**The density, elastic constant C12, lattice parameter a and Young's modulus of crystals of space group P-43m**

For 12 crystals of space group P-43m, the density, elastic constant C12, lattice parameter a and Young's modulus were calculated with MACE-MPA-0+D3(BJ) using MACE 0.3.16, and the results are collected in the following table.

```
crystal    density (g/cm³)  C12 (GPa)  a (Å)  Young's modulus (GPa)
Hf3TiO8              9.193        140  5.046                  106.9
Hf3SiO8              9.177        163  5.002                  251.3
NbAu3Se4             8.004         17  5.919                   29.7
In4PN3               6.281        100  5.201                   98.4
Zn3CdO4              5.884        112  4.720                   85.5
GaIn3Sb4             5.645         40  6.424                   49.7
Zn3CdSe4             5.348         51  5.788                   56.6
NbAg3Se4             5.276         15  6.131                   26.3
Zn3CdS4              4.356         64  5.501                   66.8
Al4Sb3As             4.189         52  6.012                   71.6
NaSrIn3P4            3.899         44  6.271                   30.0
Al4AsP3              2.761         84  5.494                  111.2
```

Among these crystals, the highest elastic constant C12 belongs to Hf3SiO8 (163 GPa) and the lowest elastic constant C12 to NbAg3Se4 (15 GPa). In most cases, a crystal with a higher elastic constant C12 also has a higher Young's modulus.

An exception to the tendency is found in Zn3CdO4 and Al4AsP3, where the elastic constant C12 is higher for Zn3CdO4 (112 GPa versus 84 GPa) while the Young's modulus of Zn3CdO4 is lower (85.5 GPa versus 111.2 GPa). The 3 crystals that contain oxygen have a mean elastic constant C12 of 138 GPa, the others one of 52 GPa.